Data on volume per atom, minimum optical phonon frequency and maximum zone-centre phonon frequency without LO shift for crystals that contain tantalum

Covered here: 12 crystals that contain tantalum, each with its volume per atom, minimum optical phonon frequency and maximum zone-centre phonon frequency without LO shift as calculated by PET-MAD-S 1.6 in UPET 0.3.1.

```
crystal     structure  volume per atom (Å³)  min. optical phonon at Γ (cm⁻¹)  max. phonon at Γ, no LO shift (cm⁻¹)
HfTaV2Si4        Pmmm                14.702                              -98                                   397
ZrTi2TaSi4       Pmm2                15.885                              -54                                   402
Ta3VS10            Cm                25.289                              -44                                   473
Ta3NbC4          Cmmm                11.140                              -28                                   633
Zr2Ta            P3m1                21.067                               24                                   185
Ta2NbSbO10       Amm2                17.024                               50                                  1033
Ta3VC2           P3m1                13.112                               54                                   628
LiTaO3         P2_1/c                11.993                               58                                   901
ZrTa2SiC4        P3m1                13.709                               74                                   800
TaMo2N3         P-3m1                10.278                               75                                   529
HfTaNb2N4       P-6m2                10.839                               91                                   687
LiTa2InN4       I-4m2                10.623                              103                                   638
```

In general, a higher minimum optical phonon frequency goes with a smaller volume per atom in this table. Zr2Ta and HfTaV2Si4 run against this tendency: Zr2Ta has the higher minimum optical phonon frequency of the two (24 cm⁻¹ against -98 cm⁻¹), yet its volume per atom is larger (21.067 Å³ against 14.702 Å³). Also against the trend: ZrTa2SiC4 has a higher minimum optical phonon frequency than Ta3NbC4 (74 cm⁻¹ vs. -28 cm⁻¹) but a larger volume per atom (13.709 Å³ vs. 11.140 Å³). Among all entries, Ta3VS10 shows the largest volume per atom (25.289 Å³) and TaMo2N3 the smallest (10.278 Å³). Splitting the table, the 3 crystals that contain nitrogen average 10.580 Å³ in volume per atom, while the others average 15.991 Å³. Negative entries in the phonon table denote imaginary frequencies, which indicate that the structure is not stable in this form.